## Calculated shear modulus, basal-plane phonon-limited resistivity at 300 K, formation energy and Debye temperature for crystals that contain copper

Using the unnamed code and the PBEsol method, we computed the shear modulus, basal-plane phonon-limited resistivity at 300 K, formation energy and Debye temperature for 9 crystals that contain copper, and the table gathers them in one place.

```json
[
  {"crystal": "CuPtIrRu", "structure": "P4mm", "shear modulus (GPa)": 148, "basal-plane phonon-limited resistivity at 300 K (μΩ cm)": 7, "formation energy (eV/atom)": -0.030, "elastic Debye temperature (K)": 411.8},
  {"crystal": "Al4CuRh5", "structure": "P4/mmm", "shear modulus (GPa)": 108, "basal-plane phonon-limited resistivity at 300 K (μΩ cm)": 8, "formation energy (eV/atom)": -0.881, "elastic Debye temperature (K)": 494.6},
  {"crystal": "Cu2PtRh", "structure": "P4mm", "shear modulus (GPa)": 83, "basal-plane phonon-limited resistivity at 300 K (μΩ cm)": 13, "formation energy (eV/atom)": -0.006, "elastic Debye temperature (K)": 350.7},
  {"crystal": "Al3Cu", "structure": "P4/mmm", "shear modulus (GPa)": 53, "basal-plane phonon-limited resistivity at 300 K (μΩ cm)": 4, "formation energy (eV/atom)": -0.105, "elastic Debye temperature (K)": 487.9},
  {"crystal": "Ti2Al2Cu2PtRh", "structure": "P-4m2", "shear modulus (GPa)": 47, "basal-plane phonon-limited resistivity at 300 K (μΩ cm)": 76, "formation energy (eV/atom)": -0.676, "elastic Debye temperature (K)": 326.7},
  {"crystal": "TiCuAg", "structure": "P3m1", "shear modulus (GPa)": 30, "basal-plane phonon-limited resistivity at 300 K (μΩ cm)": 36, "formation energy (eV/atom)": 0.099, "elastic Debye temperature (K)": 261.6},
  {"crystal": "CuAg2Sn", "structure": "I-4m2", "shear modulus (GPa)": 24, "basal-plane phonon-limited resistivity at 300 K (μΩ cm)": 8, "formation energy (eV/atom)": 0.038, "elastic Debye temperature (K)": 206.4},
  {"crystal": "CuO", "structure": "P4_2/mmc", "shear modulus (GPa)": 24, "basal-plane phonon-limited resistivity at 300 K (μΩ cm)": 43, "formation energy (eV/atom)": -0.612, "elastic Debye temperature (K)": 303.8},
  {"crystal": "In2Cu2SnSb", "structure": "P-4m2", "shear modulus (GPa)": 16, "basal-plane phonon-limited resistivity at 300 K (μΩ cm)": 10, "formation energy (eV/atom)": 0.004, "elastic Debye temperature (K)": 175.8}
]
```

No crystal here exceeds Al4CuRh5 in Debye temperature, which reaches 494.6 K, and none falls below In2Cu2SnSb, at 175.8 K. The shear modulus and the Debye temperature are broadly linked, in that crystals with a higher shear modulus mostly show a higher Debye temperature. One exception is CuPtIrRu. Its shear modulus of 148 GPa is higher than the 108 GPa of Al4CuRh5, but its Debye temperature, at 411.8 K, is lower than that of Al4CuRh5, at 494.6 K. The 3 crystals that contain aluminium have a mean Debye temperature of 436.4 K, while the rest average 285.0 K.